## Volume per atom, maximum atomic spin moment and band gap on the k-point mesh in crystals that contain magnesium

This table covers 15 crystals that contain magnesium. Its columns give the volume per atom, maximum atomic spin moment and band gap on the k-point mesh. The numbers come from PBE+U calculations run in VASP. A gap below 0.1 eV counts as zero. The column with the mean atomic mass needs no calculation. You can get it from the formula alone.

| crystal | structure | volume per atom (Å³) | mean atomic mass (u) | max. spin moment of an atom (μB) | gap on the k-point mesh (eV) |
|---|---|---|---|---|---|
| Gd8Mg3Co | P6_3mc | 28.91 | 115.82 | 7.2 | 0.0 |
| GdMg4Zn2Al6 | Immm | 19.82 | 42.09 | 7.0 | 0.0 |
| Gd2MgPt9 | R3m | 18.45 | 174.54 | 6.9 | 0.0 |
| Eu2MgB2O6 | R-3m | 11.70 | 40.53 | 6.7 | 2.3 |
| Mg2TiFe3O8 | C2/c | 11.23 | 28.00 | 4.3 | 1.6 |
| Mg3AlFeO6 | R3m | 11.14 | 22.89 | 4.3 | 2.2 |
| MgFe3O2F6 | P2_1/c | 11.82 | 28.15 | 4.3 | 2.2 |
| Ca2Mg2Fe6O13 | Pm | 12.33 | 29.21 | 4.3 | 0.5 |
| MgMnO3 | R-3 | 10.06 | 25.45 | 3.1 | 2.0 |
| MgCrTl2F7 | Ima2 | 15.90 | 56.19 | 2.9 | 3.0 |
| Mg4V6WO16 | I-43m | 15.42 | 31.21 | 1.9 | 1.4 |
| Ba2Mg2NiF10 | C2/m | 13.75 | 38.13 | 1.8 | 5.8 |
| Mg2NiAs2O8 | P2_1/c | 13.65 | 29.63 | 1.8 | 3.3 |
| Mg2NiSi2O7 | P-42_1m | 11.91 | 22.96 | 1.8 | 3.6 |
| MgV2Ni2O8 | P2_1/c | 13.68 | 28.58 | 1.8 | 3.1 |

A pattern appears when we sort by maximum atomic spin moment. As the maximum atomic spin moment becomes larger, the band gap on the k-point mesh mostly becomes smaller. Some crystals may break the pattern. The trend has exceptions, and Eu2MgB2O6 and Mg4V6WO16 are one example. Eu2MgB2O6 has a larger maximum atomic spin moment than Mg4V6WO16 (6.7 μB versus 1.9 μB). Still, the band gap on the k-point mesh of Eu2MgB2O6 is larger (2.3 eV versus 1.4 eV). Now split the table into two groups. 3 crystals contain gadolinium. Their mean band gap on the k-point mesh is 0.0 eV. The remaining crystals have a mean band gap on the k-point mesh of 2.6 eV.